The band gap and effective electron mass of crystals of space group P3m1

In this section we turn to 7 crystals of space group P3m1, whose band gap and effective electron mass were calculated with LDA using FLEUR MaX-R8.1 and are set out in the table below. The crystal structures used here had been relaxed beforehand with PBEsol. The mean atomic mass in the table is not a result of the calculations but follows directly from the chemical formula.

```
crystal   band gap (eV)  electron mass (mₑ)  mean atomic mass (u)
ZnSiN2            0.844               0.251                 30.37
NaLi5P2           0.851               0.345                 14.95
LiInS2            0.523               0.161                 46.47
Al3SbAs2          0.553               0.091                 58.76
Mg2SbCl           0.750               0.185                 51.45
YGaN2             0.934               0.144                 46.66
AlGaInN3          0.862               0.139                 42.26
```

Among these crystals the effective electron mass is largest for NaLi5P2, at 0.345 mₑ, and smallest for Al3SbAs2, at 0.091 mₑ. The mean atomic mass broadly moves against the effective electron mass, so that crystals whose effective electron mass is larger tend to have a mean atomic mass that is lower. Compare Mg2SbCl and AlGaInN3. Although the effective electron mass of Mg2SbCl is larger (0.185 mₑ against 0.139 mₑ), its mean atomic mass (51.45 u) is higher than the 42.26 u of AlGaInN3.